The table below lists the formation energy and maximum atomic spin moment of 7 crystals that contain potassium. All values were calculated with PBE+U using VASP.

| crystal | formation energy (eV/atom) | max. spin moment of an atom (μB) |
|---|---|---|
| KNaCrF5 (Cmcm) | -3.001 | 2.9 |
| KNa3Mn4F12 (Pm) | -2.986 | 4.7 |
| K2CoF5 (C2/m) | -2.713 | 3.2 |
| KCo2SnF9 (C2/c) | -2.445 | 3.2 |
| K2FeAs2O7 (P-42_1m) | -1.935 | 3.7 |
| K2Cr2Pb2O7 (P-3) | -1.863 | 1.9 |
| KMnAgO2 (Ama2) | -1.262 | 4.5 |

The values of the maximum atomic spin moment extend from 1.9 μB, obtained for K2Cr2Pb2O7, up to 4.7 μB, obtained for KNa3Mn4F12. Within this set of crystals, the maximum atomic spin moment shows no evident dependence on the formation energy. A nearly equal formation energy is found for KNaCrF5 (-3.001 eV/atom) and KNa3Mn4F12 (-2.986 eV/atom), whereas the maximum atomic spin moment is 2.9 μB for the former and 4.7 μB for the latter.

Whether each of these crystals can actually be made is not established by such calculations. Some are known only as computed structures.